### Crystals of space group Cm that contain sulfur: band gaps

We ran LDA in SIESTA on 10 crystals of space group Cm that contain sulfur. What came out is the band gaps you see in the table. The geometries here were relaxed with PBE+D3(BJ) first. These calculations used them as they were. Everything is calculated except the mean atomic mass. That one you read off the formula.

| crystal | band gap (eV) | mean atomic mass (u) |
|---|---|---|
| Al6TeSe2S3 | 1.101 | 45 |
| Ga6TeSe2S3 | 0.815 | 67 |
| WMoSe2S2 | 0.709 | 84 |
| Mo2SeS3 | 0.679 | 61 |
| BiSbTe2S | 0.243 | 124 |
| In4Se3S | 0.225 | 91 |
| In6TeSe2S3 | 0.214 | 89 |
| NbW3Te3S5 | 0.000 | 99 |
| NbW2Se3S3 | 0.000 | 88 |
| In4Te3S3 | 0.000 | 94 |

- The mean atomic mass and the band gap mostly pull in opposite directions. The crystals with the higher mean atomic mass tend to have the smaller band gap.
- The trend isn't perfect. Compare BiSbTe2S with NbW2Se3S3. Mean atomic mass: 124 u and 88 u. Band gap: 0.243 eV and 0.000 eV. So BiSbTe2S has the higher mean atomic mass, but its band gap is larger.
- Take Al6TeSe2S3 1.101 eV, Ga6TeSe2S3 0.815 eV, In6TeSe2S3 0.214 eV. One element swaps for the next one down the group. The band gap falls each time.
- Average the band gap over the 7 crystals that contain selenium. You get 0.535 eV. Over the rest, 0.081 eV.

Keep in mind that LDA tends to give band gaps below the measured values.